For 14 crystals that contain tin, the effective electron mass and band gap were computed with mBJ in VASP, and the results appear in the table. All crystal structures had been relaxed beforehand using HSE06. No calculation was needed for the mean atomic mass, which followed from each formula.

| crystal | structure | mean atomic mass (u) | electron mass (mₑ) | band gap (eV) |
|---|---|---|---|---|
| MgAg2SnSe4 | I-42m | 84.3 | 0.210 | 1.0 |
| SnSe2 | I-42d | 92.2 | 0.441 | 2.2 |
| BaSnO3 | cubic perovskite | 60.8 | 0.229 | 2.3 |
| SnSeS | Pc | 76.6 | 0.529 | 2.5 |
| SnSeS | I2_12_12_1 | 76.6 | 0.518 | 2.5 |
| SnS2 | I-42d | 60.9 | 0.611 | 3.0 |
| SrCaSn2O6 | P4/mmm | 46.1 | 0.267 | 3.1 |
| CaSn2PbO6 | P4/mmm | 58.1 | 0.297 | 3.1 |
| GeSnS4 | I-4 | 53.3 | 0.668 | 3.2 |
| Ba3Ti2SnO9 | P-3m1 | 51.4 | 1.758 | 3.4 |
| SrSnO3 | Imma | 50.9 | 0.368 | 3.5 |
| Li8SnPbO8 | Amm2 | 28.3 | 0.823 | 3.5 |
| Zr2TiSnO8 | C222 | 39.8 | 3.849 | 4.1 |
| Li8TiSnO8 | Amm2 | 19.4 | 0.999 | 5.4 |

Among these crystals, Zr2TiSnO8 had the largest effective electron mass, at 3.849 mₑ, and MgAg2SnSe4 the smallest, at 0.210 mₑ. Broadly, the crystals with the larger effective electron masses were also those with the larger band gaps. Not every pair followed this tendency. SnS2 had the larger effective electron mass (0.611 mₑ against 0.368 mₑ for SrSnO3), yet its band gap was smaller: 3.0 eV against 3.5 eV. For the 3 crystals that contain titanium, the average effective electron mass was 2.202 mₑ. The remaining crystals averaged 0.451 mₑ.